Debye temperature, Poisson's ratio, mean nearest-neighbour distance and minimum optical phonon frequency for a set of crystals of space group Amm2

For 10 crystals of space group Amm2, the Debye temperature, Poisson's ratio, mean nearest-neighbour distance and minimum optical phonon frequency were calculated with PET-OMAD-S, using UPET, and are given below.

```
crystal       elastic Debye temperature (K)  Poisson's ratio  mean nearest-neighbour distance (Å)  min. optical phonon at Γ (cm⁻¹)
Cu8SbAs3                             257.68             0.38                                 2.47                            42.25
WMoO5                                485.01             0.35                                 1.90                            87.84
Sr3Ca3Au2Hg2                         154.75             0.31                                 3.16                            41.58
Hf2Ru3MoSi3                          425.69             0.29                                 2.51                            97.71
Si7Sn                                440.07             0.28                                 2.38                            47.79
TaVWN3                               594.86             0.26                                 2.14                           129.94
Ti3Mo3Si4                            565.70             0.25                                 2.46                           121.69
Ti2NbCN2                             768.49             0.24                                 2.12                           132.98
Zr2HfTiSi8                           536.41             0.21                                 2.54                           140.19
W2Si3Ge                              535.79             0.19                                 2.61                           145.38
```

Where the minimum optical phonon frequency was higher, the Debye temperature was usually higher too. The tendency did not hold for W2Si3Ge and TaVWN3. W2Si3Ge had a minimum optical phonon frequency of 145.38 cm⁻¹ and a Debye temperature of 535.79 K, while TaVWN3 had 129.94 cm⁻¹ and 594.86 K, so the higher minimum optical phonon frequency came with the lower Debye temperature.

The calculated Debye temperature was highest for Ti2NbCN2 (768.49 K) and lowest for Sr3Ca3Au2Hg2 (154.75 K). Splitting the table into the 3 crystals that contain titanium and the rest gave mean Debye temperatures of 623.53 K and 413.41 K.